**Calculated Fermi velocity and volume per atom of crystals that contain indium**

For 11 crystals that contain indium, the Fermi velocity and volume per atom were calculated with r2SCAN+rVV10 using the unnamed code, and the results are given in the following table.

| crystal | structure | mean Fermi velocity (×10⁵ m/s) | volume per atom (Å³) |
|---|---|---|---|
| ScInGeS | P3m1 | 2.730 | 24.8 |
| InS | NiAs type | 7.525 | 22.1 |
| In2Rh | P4/mmm | 7.586 | 20.9 |
| TmInAg2 | Heusler | 1.481 | 20.6 |
| Li2TmIn | Heusler | 0.861 | 20.2 |
| InNiSb | half-Heusler | 7.600 | 19.8 |
| Ti2InW | P4/mmm | 3.652 | 17.2 |
| InCuAu2 | I4/mmm | 14.051 | 16.7 |
| InNiAu2 | I-4m2 | 7.097 | 16.2 |
| InNi | CsCl type | 7.561 | 14.9 |
| InNi2Cu | P4/mmm | 4.407 | 12.8 |

Knowing the volume per atom of a crystal in this table gave little indication of its Fermi velocity.